We calculated the band gap and electron affinity of 12 films with (11-20) faces with PBE, using GPAW 26.7.0, and collected the results in the table below. The calculations were carried out on structures relaxed with PBEsol.

```
crystal              crystal structure                    film  band gap (eV)  electron affinity (eV)
KTlBr2(11-20)                    P-3m1                   9.0 Å          3.172                     2.3
Al2BiAs(11-20)                    P3m1                   4.2 Å          1.590                     3.4
LiAg2BrCl2(11-20)                 P3m1                   3.8 Å          2.680                     3.5
ZnHgSe2(11-20)                    P3m1                   4.1 Å          2.188                     3.5
Zn2AsI(11-20)                     P3m1                   8.3 Å          1.625                     3.5
ZnHgSeS(11-20)                    P3m1                   4.0 Å          2.305                     3.5
MgZnSe2(11-20)                       –  8 Å, Se at the surface          2.468                     3.6
Ga2AsP(11-20)                     P3m1                   7.8 Å          1.567                     3.8
Zn5Cd3Sn2O10(11-20)                  –  8 Å, Sn at the surface          1.394                     4.0
TiSi3C4(11-20)                    P3m1                   7.8 Å          0.764                     4.1
Ga2AsN(11-20)                     P3m1                   5.4 Å          0.581                     4.4
CdHg2Se3(11-20)                   P3m1                   8.7 Å          0.827                     4.6
```

- The electron affinity ranged from 2.3 eV for KTlBr2(11-20) to 4.6 eV for CdHg2Se3(11-20).
- Across the table, the electron affinity mostly decreased where the band gap increased.
- The tendency did not hold for MgZnSe2(11-20) compared with Al2BiAs(11-20): with a larger band gap (2.468 eV against 1.590 eV), MgZnSe2(11-20) had a larger electron affinity, 3.6 eV against 3.4 eV.